This table holds calculated values of Young's modulus, transverse speed of sound, Poisson's ratio and maximum zone-centre phonon frequency without LO shift for 21 crystals of space group Imm2 that contain selenium. The calculations used PET-OMAD-S and were run in UPET 0.3.1.

| crystal | Young's modulus (GPa) | transverse speed of sound (km/s) | Poisson's ratio | max. phonon at Γ, no LO shift (cm⁻¹) |
|---|---|---|---|---|
| BeCd2SeS2 | 64 | 2.23 | 0.3368 | 501.12 |
| BeCd4Te3Se2 | 45 | 1.71 | 0.3427 | 439.02 |
| Zn7Se6S | 75 | 2.35 | 0.3034 | 308.18 |
| ZnCd4Se2S3 | 51 | 1.90 | 0.3553 | 305.37 |
| Zn3Hg2SeS4 | 64 | 1.98 | 0.3401 | 302.47 |
| Mg5TeSe4 | 35 | 1.94 | 0.3655 | 300.04 |
| Zn5TeSe3S | 73 | 2.30 | 0.3025 | 289.41 |
| Cd2HgSeS2 | 41 | 1.57 | 0.3786 | 277.37 |
| Zn3TeSeS | 69 | 2.25 | 0.3091 | 276.96 |
| MgCd4Te3Se2 | 37 | 1.59 | 0.3568 | 276.85 |
| Cd5TeSe2S2 | 42 | 1.69 | 0.3625 | 271.62 |
| Hg3SeS2 | 39 | 1.35 | 0.3805 | 271.00 |
| Cd2HgSe2S | 40 | 1.53 | 0.3749 | 252.16 |
| Cd3TeSeS | 41 | 1.64 | 0.3635 | 246.57 |
| Zn5TeSe4 | 69 | 2.20 | 0.3037 | 225.31 |
| Hg3TeSeS | 32 | 1.20 | 0.3907 | 218.09 |
| ZnCdHgSe3 | 49 | 1.68 | 0.3490 | 201.43 |
| Cd5TeSe4 | 39 | 1.59 | 0.3644 | 189.70 |
| ZnCd4Te3Se2 | 42 | 1.65 | 0.3451 | 188.42 |
| Cd4HgTe3Se2 | 38 | 1.50 | 0.3582 | 174.20 |
| In3BiTe4Se2 | 36 | 1.36 | 0.3715 | 136.21 |

- Crystals with a higher Poisson's ratio mostly have a lower transverse speed of sound.
- Mg5TeSe4 and MgCd4Te3Se2 go against this tendency. Mg5TeSe4 has the higher Poisson's ratio (0.3655 against 0.3568), yet its transverse speed of sound, 1.94 km/s, is higher than that of MgCd4Te3Se2, 1.59 km/s.
- Among the 8 crystals that contain zinc, the transverse speed of sound averages 2.04 km/s. Outside this group the average is 1.61 km/s.

Some of these crystals exist only on paper, and calculations like these cannot show which of them can be made.